**Computed maximum atomic spin moment and gap between filled and empty levels for bismuth-doped crystals**

We collect here the maximum atomic spin moment and gap between filled and empty levels of 10 bismuth-doped crystals. PBE calculations in CP2K provide every value. A prior relaxation with PBEsol supplies the crystal structures for these calculations.

| crystal | crystal structure | defect | max. spin moment of an atom (μB) | gap between filled and empty levels (eV) |
|---|---|---|---|---|
| TiSiO4 | F-43m | Bi-doped, cell of 24 atoms | 0.242 | 0.577 |
| Ba2GeTe2Se2 | P2_1/m | Bi-doped, cell of 28 atoms | 0.713 | 0.117 |
| SiGeO4 | C222_1 | Bi-doped, cell of 24 atoms | 0.284 | 0.560 |
| Cd2SeS | P3m1 | Bi-doped, cell of 36 atoms | 0.549 | 0.000 |
| NiSb2O4 | P4_2/mbc | Bi-doped, cell of 28 atoms | 1.562 | 0.353 |
| ZrO2 | P4_2/nmc | Bi-doped, cell of 24 atoms | 0.188 | 0.280 |
| HfSiGeSnO8 | Imm2 | Bi-doped, cell of 48 atoms | 0.208 | 0.000 |
| SiSnSe2S2 | C2 | Bi-doped, +3% biaxial strain in the (001) plane, cell of 30 atoms | 0.267 | 0.180 |
| SiGe2SnO8 | C2 | Bi-doped, cell of 24 atoms | 0.287 | 0.410 |
| CaY2Te2Se2 | P2/m | Bi-doped, cell of 28 atoms | 0.636 | 0.153 |

The maximum atomic spin moment varies from crystal to crystal without any evident link to the gap between filled and empty levels. Bi-doped ZrO2 has the smallest maximum atomic spin moment of the set and Bi-doped NiSb2O4 the largest, with 0.188 μB and 1.562 μB.